# Calculated mean nearest-neighbour distance and surface energy for films with (100) faces that contain nitrogen

This log entry collects the mean nearest-neighbour distance and surface energy of 9 films with (100) faces that contain nitrogen, calculated at the SevenNet-l3i5 level in SevenNet.

```
crystal         crystal structure    film  mean nearest-neighbour distance (Å)  surface energy (J/m²)
Ti3CN2(100)                  C2/m  13.5 Å                                2.065                   2.79
TaNbN2(100)                  Imm2   8.9 Å                                2.159                   2.62
Ti2N(100)                  rutile   5.0 Å                                2.023                   1.88
MgSiN2(100)                Pna2_1   5.3 Å                                1.758                   1.78
HfTiN(100)                   Cmmm  10.4 Å                                2.129                   1.46
AlIn2N3(100)               Cmc2_1  10.2 Å                                1.980                   1.31
ZrHfN(100)                 Pmn2_1   6.6 Å                                2.135                   1.30
Ca2ZnN2(100)               I4/mmm   3.6 Å                                1.996                   0.61
GaIn2As2N(100)              I-4m2   8.0 Å                                2.308                   0.53
```

Plotted against each other, surface energy and mean nearest-neighbour distance scatter without a clear trend in this set. Those that contain titanium, 3 in number, average a surface energy of 2.04 J/m². For the other crystals the mean is 1.36 J/m².